We calculate the band gap, mean nearest-neighbour distance and density of 6 crystals that contain phosphorus with r2SCAN in VASP 6.6.1 and collect the values in the table below.

```
crystal             band gap (eV)  mean nearest-neighbour distance (Å)  density (g/cm³)
GaIn3P4 (P3m1)               0.76                               2.4855              4.6
Hg2GeSnAsP3 (P1)             0.00                               2.4330              6.4
AlGa2In2P5 (Imm2)            1.65                               2.4121              4.1
Al2Ga3As2P3 (Imm2)           1.78                               2.3884              3.9
W3PN2 (P-62c)                0.00                               2.2611             14.3
B3AsPN (Cm)                  0.32                               1.7577              4.0
```

We split the table: the 3 crystals that contain gallium average 1.40 eV in band gap, the others 0.11 eV. The table shows a tendency for the density to decrease as the band gap increases. GaIn3P4 and B3AsPN go against this tendency: GaIn3P4 has the larger band gap (0.76 eV against 0.32 eV), yet its density is higher (4.6 g/cm³ against 4.0 g/cm³).